The values in the table below are the maximum atomic spin moment and maximum gap near the Fermi level of 8 point defects in crystals that contain lithium, calculated with PBE+D3 using CP2K. Before these calculations, the structures were relaxed with PBE.

| crystal | crystal structure | defect | max. spin moment of an atom (μB) | max. gap near the Fermi level (eV) |
|---|---|---|---|---|
| NaLi7O4 | P-43m | Cd-doped, cell of 48 atoms | 0.504 | 2.925 |
| LiAlO2 | P4_12_12 | 6.25% N | 0.916 | 2.711 |
| Li4SeS | R-3m | 14.3% As | 0.746 | 2.610 |
| Li4AgF5 | R-3m | Pb-doped, cell of 40 atoms | 0.297 | 2.112 |
| LiAlS2 | P3m1 | Al-on-S antisite (next to 3 Al and 1 Li), cell of 36 atoms | 0.364 | 0.901 |
| Li2AlGaTe4 | I-4 | 25% Br | 0.471 | 0.769 |
| SrLiN | P4_2/mmc | Sr interstitial, cell of 25 atoms | 0.000 | 0.387 |
| LiGaS2 | R3m | Li vacancy, cell of 27 atoms | 0.268 | 0.316 |

The maximum atomic spin moment and the maximum gap near the Fermi level broadly go together here, so that a larger maximum atomic spin moment usually comes with a larger maximum gap near the Fermi level. Not every pair fits, though. Li2AlGaTe4 with 25% Br has a maximum atomic spin moment of 0.471 μB and Pb-doped Li4AgF5 one of 0.297 μB, so Li2AlGaTe4 with 25% Br is the one with the larger maximum atomic spin moment, and still its maximum gap near the Fermi level of 0.769 eV is smaller than the 2.112 eV of Pb-doped Li4AgF5. LiAlO2 with 6.25% N comes out with the largest maximum atomic spin moment in the table (0.916 μB), and the Sr interstitial in SrLiN with the smallest maximum atomic spin moment (0.000 μB).